**Table of distance to the site's neighbours and maximum atomic spin moment for point defects in crystals that contain cobalt**

Each row of the table corresponds to one of 11 point defects in crystals that contain cobalt and gives its distance to the site's neighbours and maximum atomic spin moment. The values were calculated with PBEsol using VASP.

| crystal | crystal structure | defect | mean distance to neighbours (Å) | max. spin moment of an atom (μB) |
|---|---|---|---|---|
| Cd2Co3Ni3N2 | Pmmm | 25% O | 1.95 | 1.1 |
| Al4Co3Ir | P4/mmm | 8.33% Mn | 2.45 | 0.0 |
| Co3Mo | P6_3/mmc | Mn-doped, cell of 24 atoms | 2.48 | 1.9 |
| Co2Cu | P-3m1 | Zn-doped, cell of 27 atoms | 2.50 | 1.5 |
| CoRh | R-3m | Cu-doped, cell of 32 atoms | 2.61 | 1.8 |
| FeCo3Pd2 | P3m1 | 16.7% Cu | 2.61 | 2.9 |
| Co3Rh3Ru2 | P3m1 | 8.33% Zn | 2.61 | 1.7 |
| Co3GeSnS2 | R-3m | Sb-doped, cell of 28 atoms | 2.67 | 0.2 |
| TiCo2 | cubic Laves | Mn-doped, cell of 24 atoms | 2.72 | 3.1 |
| TiTaCoRu | P4mm | 12.5% Ni | 2.83 | 0.9 |
| BaCoO3 | P6_3/mmc | 25% Sr | 2.84 | 0.8 |

Of all entries, BaCoO3 with 25% Sr has the largest distance to the site's neighbours, at 2.84 Å, while Cd2Co3Ni3N2 with 25% O has the smallest distance to the site's neighbours, at 1.95 Å. In this table, the maximum atomic spin moment and the distance to the site's neighbours show no clear relation to each other.